Results for crystals of two elements: shear modulus and elastic constant C33

The table lists the shear modulus and elastic constant C33 of 14 crystals of two elements, calculated with PBEsol in the unnamed code.

```
crystal  structure  shear modulus (GPa)  C33 (GPa)
Nb3S4       P6_3/m                 55.0      180.3
Pt4W          I4/m                125.6      441.6
Sc2O3        P-3m1                 39.9      217.2
InSn     NiAs type                  8.7       65.8
V7Co        I4/mmm                 70.3      340.3
BaO      NiAs type                 29.9      171.8
HfO2      P4_2/nmc                 69.6      321.8
PtPb     NiAs type                 35.4      243.4
AuRu       WC type                 63.7      339.6
MgIn          R-3m                 19.3       75.0
Ti3N        P6_322                 76.1      317.9
Th2Pd       I4/mcm                 24.0      118.6
NbN        WC type                227.7      809.8
Na2Zn       I4/mcm                  9.9       58.9
```

- Crystals with a higher elastic constant C33 tend to have a higher shear modulus as well, though not without exception.
- Compare PtPb with Nb3S4: the elastic constant C33 is higher for PtPb (243.4 GPa) than for Nb3S4 (180.3 GPa), while the shear modulus of PtPb (35.4 GPa) is lower than that of Nb3S4 (55.0 GPa). This is an exception to the tendency.
- The tendency is broken once more by AuRu and Ti3N. For AuRu we find an elastic constant C33 of 339.6 GPa, and for Ti3N one of 317.9 GPa, so AuRu has the higher elastic constant C33. Its shear modulus, however, is 63.7 GPa and therefore lower than the 76.1 GPa found for Ti3N.
- The highest shear modulus belongs to NbN, at 227.7 GPa. The lowest shear modulus belongs to InSn, at 8.7 GPa.